**Maximum atomic spin moment, change in volume per atom and distance to the site's neighbours for a set of point defects in crystals that contain silicon**

I ran PBEsol calculations in VASP for 8 point defects in crystals that contain silicon, and the table below gives the maximum atomic spin moment, change in volume per atom and distance to the site's neighbours that came out of them.

| crystal | crystal structure | defect | max. spin moment of an atom (μB) | change in volume (%) | mean distance to neighbours (Å) |
|---|---|---|---|---|---|
| SiO2 | P1 | 12.5% N | 0.52 | 2.31 | 1.68 |
| GaNi6Si | P4/mmm | 4.17% Pt | 0.13 | 1.77 | 2.52 |
| CoSi | CsCl type | Cu-doped, cell of 32 atoms | 0.56 | 0.82 | 2.43 |
| Nb3Co3Si2Ge | P-6 | 25% Ga | 0.37 | 0.91 | 2.55 |
| CoMoSi | half-Heusler | Pt-doped, cell of 24 atoms | 0.00 | 2.54 | 2.53 |
| SiC | Cm | Sb-doped, cell of 32 atoms | 0.14 | 2.47 | 2.18 |
| Si3GeO8 | P-4 | Ga-doped, cell of 24 atoms | 0.37 | 2.32 | 1.83 |
| HfSiO4 | I4_1/amd | 25% V | 1.00 | -2.41 | 2.11 |

Of all the crystals in the table, HfSiO4 with 25% V has the largest maximum atomic spin moment, at 1.00 μB, while Pt-doped CoMoSi has the smallest, at 0.00 μB. The change in volume per atom tends to move opposite to the maximum atomic spin moment, in the sense that crystals whose maximum atomic spin moment is larger mostly have a smaller change in volume per atom. Ga-doped Si3GeO8 and GaNi6Si with 4.17% Pt go against the trend. With a maximum atomic spin moment of 0.37 μB, Ga-doped Si3GeO8 lies above GaNi6Si with 4.17% Pt at 0.13 μB, while its change in volume per atom is larger, at 2.32 % against 1.77 %. Among the crystals that contain oxygen, of which there are 3, the mean maximum atomic spin moment comes to 0.63 μB. The other crystals have a mean of 0.24 μB.